Data brief: density and volume per atom of crystals of space group I4/mmm

For 13 crystals of space group I4/mmm, the density and volume per atom were calculated with PBE using VASP. The results are tabulated below.

```json
[
  {"crystal": "GaN", "density (g/cm³)": 7.2, "volume per atom (Å³)": 9.7},
  {"crystal": "Sb2S", "density (g/cm³)": 5.6, "volume per atom (Å³)": 27.1},
  {"crystal": "Li4MoAs2", "density (g/cm³)": 3.4, "volume per atom (Å³)": 19.2},
  {"crystal": "LiSi2N2", "density (g/cm³)": 3.0, "volume per atom (Å³)": 10.0},
  {"crystal": "MgNb2O4", "density (g/cm³)": 3.5, "volume per atom (Å³)": 18.6},
  {"crystal": "HgSb2", "density (g/cm³)": 6.7, "volume per atom (Å³)": 36.9},
  {"crystal": "Sr3Be", "density (g/cm³)": 2.9, "volume per atom (Å³)": 39.4},
  {"crystal": "PrInBr4", "density (g/cm³)": 4.1, "volume per atom (Å³)": 39.1},
  {"crystal": "MnSn2", "density (g/cm³)": 7.4, "volume per atom (Å³)": 21.9},
  {"crystal": "CaB2", "density (g/cm³)": 2.8, "volume per atom (Å³)": 12.1},
  {"crystal": "Ge2Sn", "density (g/cm³)": 6.6, "volume per atom (Å³)": 22.0},
  {"crystal": "NaHfIr2", "density (g/cm³)": 13.0, "volume per atom (Å³)": 18.7},
  {"crystal": "MgSc2C2", "density (g/cm³)": 2.6, "volume per atom (Å³)": 17.8}
]
```

Of all entries, Sr3Be gave the largest volume per atom (39.4 Å³) and GaN the smallest (9.7 Å³). Across the entries, the volume per atom and the density varied without a clear pattern between them. Density was obtained as the mean atomic mass in u divided by the volume per atom in Å³, multiplied by 1.6605 to give g/cm³.